Below are the change in volume per atom and distance to the site's neighbours of 13 point defects in crystals that contain germanium. Each value comes from an LDA calculation carried out in Quantum ESPRESSO 7.5.

| crystal | crystal structure | defect | change in volume (%) | mean distance to neighbours (Å) |
|---|---|---|---|---|
| Ge | P6_3/mmc | 25% N, −2% biaxial strain in the (0001) plane | -16.72 | 2.2100 |
| Ge2SeS | R3m | 12.5% Cu | -2.10 | 2.7393 |
| Pt2Ge | P-62m | 16.7% Pd | -0.79 | 2.6893 |
| SiGe9 | R3m | 3.7% P | -0.03 | 2.3821 |
| Si3Ge | P3m1 | 25% As | -0.01 | 2.4163 |
| Si2GeC | Cm | 16.7% B | 0.85 | 1.9754 |
| SiGe | wurtzite | 25% As | 1.03 | 2.3893 |
| GeO2 | P4_2/mnm | Ga-doped, cell of 24 atoms | 1.20 | 1.9348 |
| Ti4Co7Ge6 | Im-3m | 7.14% Ru | 1.29 | 2.4114 |
| CoNiGe2 | Pmc2_1 | 25% Li | 1.42 | 2.5500 |
| Ti4Si3Ge | Cmmm | 12.5% Sc | 1.84 | 2.7779 |
| Ge3C | R3m | Sb-doped, cell of 28 atoms | 2.04 | 2.4764 |
| Si7Ge | Cm | 14.3% Mg | 6.86 | 2.6381 |

Of the crystals in the table, Si7Ge with 14.3% Mg has the largest change in volume per atom, at 6.86 %, while Ge with 25% N has the smallest, at -16.72 %. For these crystals, there is no evident connection between the change in volume per atom and the distance to the site's neighbours.